### Calculated volume per atom, transverse speed of sound, Poisson's ratio and shear modulus for crystals of three elements

We ran PET-OMat-S calculations in UPET for 9 crystals of three elements, and the table gives their volume per atom, transverse speed of sound, Poisson's ratio and shear modulus.

| crystal | structure | volume per atom (Å³) | transverse speed of sound (km/s) | Poisson's ratio | shear modulus (GPa) |
|---|---|---|---|---|---|
| In3Ni3Sn2 | Pm | 19.5 | 1.54 | 0.376 | 19.2 |
| MnFe2Co | P2/m | 11.3 | 3.11 | 0.274 | 79.7 |
| Si11GeC2 | R3m | 17.6 | 4.60 | 0.244 | 57.8 |
| Ti2InW | P4/mmm | 17.7 | 2.73 | 0.276 | 69.1 |
| GaCuSi | half-Heusler | 16.2 | 1.52 | 0.428 | 12.7 |
| HfNbSi2 | R-3m | 18.1 | 2.29 | 0.362 | 39.5 |
| Nb3AsP2 | Imm2 | 16.7 | 3.80 | 0.262 | 97.3 |
| AuIrSe2 | R-3m | 23.0 | 1.69 | 0.360 | 28.4 |
| ScTiO3 | cubic perovskite | 11.4 | 3.63 | 0.371 | 54.1 |

There is a tendency for the Poisson's ratio to be lower in crystals whose shear modulus is higher. Compare MnFe2Co with Si11GeC2. With 79.7 GPa, MnFe2Co has a higher shear modulus than Si11GeC2 (57.8 GPa), and still its Poisson's ratio of 0.274 is higher than that of Si11GeC2, which is 0.244. For the Poisson's ratio, the two ends of the table are Si11GeC2 at 0.244 and GaCuSi at 0.428.